## Crystals of space group R-3m: calculated net spin moment per atom, density of states near the Fermi level and Fermi velocity

The table lists net spin moment per atom, density of states near the Fermi level and Fermi velocity for 9 crystals of space group R-3m. All values were calculated with PBE in CP2K.

| crystal | net moment per atom (μB) | DOS within 0.2 eV of the Fermi level (states/eV per atom) | mean Fermi velocity (×10⁵ m/s) |
|---|---|---|---|
| MnPd | 2.13 | 0.703 | 5.07 |
| FePd | 1.65 | 0.924 | 3.75 |
| FeAg | 1.45 | 0.878 | 3.96 |
| FeNi3 | 1.15 | 1.184 | 2.76 |
| CoPt | 1.09 | 1.052 | 3.94 |
| CoCu | 0.85 | 0.834 | 3.86 |
| CrMoC2 | 0.45 | 0.472 | 3.79 |
| LiNiO2 | 0.25 | 0.588 | 1.63 |
| MgCuO2 | 0.25 | 0.799 | 1.31 |

Crystals with a larger net spin moment per atom mostly have a higher Fermi velocity as well. FePd and CoPt go against the tendency. The net spin moment per atom is larger for FePd, at 1.65 μB against 1.09 μB. Its Fermi velocity is still lower, at 3.75 ×10⁵ m/s against 3.94 ×10⁵ m/s.

FeNi3 likewise runs against the tendency when compared with CoCu. The net spin moment per atom of FeNi3 is 1.15 μB, which is larger than the 0.85 μB of CoCu. Its Fermi velocity, however, is 2.76 ×10⁵ m/s and thus lower than 3.86 ×10⁵ m/s. For the 3 crystals that contain iron, the mean net spin moment per atom is 1.42 μB. For the rest it is 0.84 μB.